**Calculated electronic permittivity and minimum direct gap of crystals that contain aluminium**

Calculations with HLE16 in VASP were made for 8 crystals that contain aluminium, and the electronic permittivity and minimum direct gap obtained from them are listed below. Before these calculations, the structures had been relaxed with a different method, r2SCAN. The mean atomic mass listed in the table followed from the formula alone, not from the calculations.

| crystal | structure | electronic relative permittivity | mean atomic mass (u) | minimum direct gap (eV) |
|---|---|---|---|---|
| AlGaCu2Te2Se2 | C2 | 7.09 | 79.62 | 1.37 |
| AlAgTe2 | I-42d | 6.18 | 97.51 | 1.89 |
| Al6SbAsP4 | C222 | 7.35 | 40.21 | 2.15 |
| Al2Ga3InN6 | P-4m2 | 4.96 | 38.50 | 2.21 |
| AlAgSe2 | I-42d | 4.88 | 73.20 | 2.49 |
| YAl2Ga3N6 | P-4m2 | 5.00 | 36.34 | 2.62 |
| AlIn3O6 | R3 | 3.73 | 46.74 | 2.83 |
| ScAl2Ga3N6 | P-4m2 | 4.96 | 32.68 | 3.22 |

As a tendency, the minimum direct gap decreased across the table as the electronic permittivity increased. One exception was YAl2Ga3N6: its electronic permittivity was higher than that of Al2Ga3InN6 (5.00 against 4.96), yet its minimum direct gap, 2.62 eV, was larger than the 2.21 eV of Al2Ga3InN6. Of all the crystals listed, Al6SbAsP4 had the highest electronic permittivity and AlIn3O6 the lowest.